The values in the table were obtained from r2SCAN+D3(BJ) calculations in the unnamed plane-wave code and cover the band gap, surface energy and mean nearest-neighbour distance of 10 films that contain zinc.

| crystal | crystal structure | film | band gap (eV) | surface energy (J/m²) | mean nearest-neighbour distance (Å) |
|---|---|---|---|---|---|
| Zn2Al7(10-10) | P-31m | 4.2 Å | 0.00 | 1.220 | 2.7689 |
| Zn4CdTe4Se(100) | Imm2 | 8.6 Å | 2.20 | 0.447 | 2.5417 |
| Zn2GeSnAs4(100) | I-4 | 8.6 Å | 0.29 | 1.052 | 2.4401 |
| Zn2BeTeSe2(11-20) | P3m1 | 8.0 Å | 2.60 | 0.560 | 2.3212 |
| Zn2SeS(11-20) | P3m1 | 7.8 Å | 2.98 | 0.552 | 2.3054 |
| ZnP2(010) | Pna2_1 | 7.6 Å | 0.00 | 1.370 | 2.2296 |
| InGaZnO4(11-20) | R3m | 6.6 Å | 2.13 | 1.396 | 1.9292 |
| MgZn2N2(11-20) | P-3m1 | 9.9 Å | 0.81 | 2.051 | 1.9283 |
| ZnO(110) | P4_2/mnm | 13.7 Å | 1.43 | 1.308 | 1.9056 |
| ZnAlInO4(11-20) | R3m | 6.6 Å | 2.39 | 1.468 | 1.8937 |

Across the table, the surface energy was generally lower for crystals whose mean nearest-neighbour distance was larger. The tendency did not hold for Zn2Al7(10-10) and Zn2SeS(11-20). Although the mean nearest-neighbour distance of Zn2Al7(10-10) was larger (2.7689 Å, compared with 2.3054 Å), its surface energy came out higher (1.220 J/m², compared with 0.552 J/m²).